The rows hold 10 films with (11-20) faces. Their ionisation energy and electron affinity are calculated values, obtained with PBEsol in GPAW 26.7.0. The geometries come from an earlier relaxation with PBE.

```
crystal          crystal structure    film  ionisation energy (eV)  electron affinity (eV)
NaYF4(11-20)                  R-3m   3.9 Å                   8.361                   1.699
BN(11-20)                 wurtzite   3.8 Å                   6.148                   4.036
Ga3AsP2(11-20)                P3m1   7.9 Å                   5.264                   4.117
AlBPN(11-20)                  P3m1   7.9 Å                   5.200                   3.515
B2PN(11-20)                    R3m   7.3 Å                   5.070                   4.927
GaInAs2(11-20)                P3m1  10.5 Å                   5.042                   4.239
GaAlSb2(11-20)                 R3m   6.6 Å                   4.811                   4.741
Al2GaSb3(11-20)               P3m1   6.6 Å                   4.727                   4.662
Ga2BiP(11-20)                  R3m   8.4 Å                   4.546                   3.888
GaBSb2(11-20)                  R3m   6.1 Å                   3.981                   3.946
```

Across these rows, ionisation energy and electron affinity vary without a clear pattern. The electron affinity ranges from 1.699 eV for NaYF4(11-20) to 4.927 eV for B2PN(11-20).